For 10 films with (0001) faces, the band gap and ionisation energy were calculated with r2SCAN using VASP 6.6.1, and the values are given below. Relaxation of the crystal structures was carried out earlier with PBEsol.

```
crystal	crystal structure	film	band gap (eV)	ionisation energy (eV)
Na3P(0001)	P6_3/mmc	13.2 Å	0.9	2.682
CaPb2Sb2(0001)	–	8 Å, Pb at the surface	0.2	3.219
Bi2O3(0001)	R-3c	6.9 Å	2.5	4.160
MgGeO3(0001)	R-3	4.6 Å	4.0	5.295
Gd2O3(0001)	P-3m1	5.8 Å	3.8	6.145
Al2O3(0001)	R-3c	8.7 Å	5.6	6.951
SnO2(0001)	P3_121	8.3 Å	2.2	7.711
SiO2(0001)	P3_221	5.5 Å	4.1	8.590
GeO2(0001)	P3_221	7.6 Å	3.4	8.647
CO2(0001)	P3_121	7.7 Å	6.0	9.680
```

A tendency is seen for the band gap to rise with the ionisation energy: a higher ionisation energy mostly goes with a larger band gap. One exception is given by SnO2(0001), whose ionisation energy (7.711 eV) is higher than that of MgGeO3(0001) (5.295 eV) while its band gap (2.2 eV) is smaller than that of MgGeO3(0001) (4.0 eV).